Volume per atom and band gap of crystals that contain titanium

The table lists the volume per atom and band gap of 7 crystals that contain titanium, which we calculate with PBEsol+U in ABINIT 10.8.3.

```
crystal                    volume per atom (Å³)  band gap (eV)
TiSnO4 (Cmmm)                            11.351            1.9
PbTiO3 (cubic perovskite)                12.223            2.0
BaTiO3 (cubic perovskite)                12.774            2.1
BaSrTi2O6 (Fm-3m)                        12.388            2.1
TiO2 (rutile)                            10.544            2.2
SrTiO3 (I4/mcm)                          11.927            2.3
ZrTiO4 (I4_1md)                          11.608            2.6
```

We find no clear connection between the band gap and the volume per atom of these crystals. ZrTiO4 has the largest band gap in the table (2.6 eV), and TiSnO4 has the smallest band gap (1.9 eV).